The effective electron mass, formation energy and minimum direct gap of 9 crystals that contain oxygen, calculated at the PBEsol level with SIESTA 5.4.2, are listed in the table. The values of the mean atomic mass are derived from the composition alone and are not results of the calculations.

| crystal | structure | electron mass (mₑ) | formation energy (eV/atom) | minimum direct gap (eV) | mean atomic mass (u) |
|---|---|---|---|---|---|
| ZnCdGeO4 | Pmc2_1 | 0.167 | −1.4675 | 0.965 | 44.92 |
| WPb2O5 | Pnma | 0.798 | −1.8019 | 1.912 | 84.78 |
| BaO2 | I4/mmm | 0.535 | −2.1372 | 2.126 | 56.44 |
| LaY2GaO6 | P3m1 | 0.631 | −3.0578 | 2.139 | 48.24 |
| HfGe2SnO8 | I-4 | 0.275 | −2.1707 | 2.310 | 47.54 |
| YAl2BiO6 | I-42m | 0.290 | −2.9287 | 2.623 | 44.78 |
| Li3TaNb2O9 | Cm | 0.760 | −2.7262 | 2.840 | 35.44 |
| LuAl2GaO6 | R3 | 0.352 | −2.9049 | 4.161 | 39.47 |
| RbClO4 | Cmcm | 0.576 | −0.6772 | 5.628 | 30.82 |

The mean atomic masses are not ordered in any evident manner by the effective electron masses. The effective electron masses range from 0.167 mₑ for ZnCdGeO4 to 0.798 mₑ for WPb2O5.